The table lists the minimum direct gaps of 8 crystals that contain arsenic, which we calculate with HSE06 in VASP 6.6.1. We first relax all structures with LDA and then run the calculations on them. We take the mean atomic mass directly from the formula, not from the calculations.

```
crystal	mean atomic mass (u)	minimum direct gap (eV)
Ga4AsP3 (Pmm2)	55.84	2.12
Ga3As2P (Imm2)	65.00	2.11
Al3GaAsP3 (R3m)	39.81	2.72
In3As2P (I-4m2)	87.55	0.90
Ga3SbAsP (Imm2)	72.80	1.26
Al6Sb2As3P (Pmm2)	55.10	1.52
Al3As2P (I-4m2)	43.63	2.52
Al3In3As5P (P3m1)	69.25	1.48
```

Crystals with a larger minimum direct gap mostly have a lower mean atomic mass. Ga4AsP3 departs from this tendency. Its minimum direct gap is larger than that of Al6Sb2As3P (2.12 eV against 1.52 eV), but its mean atomic mass is higher (55.84 u against 55.10 u). Al3GaAsP3 has the largest minimum direct gap in the table (2.72 eV), and In3As2P has the smallest minimum direct gap (0.90 eV).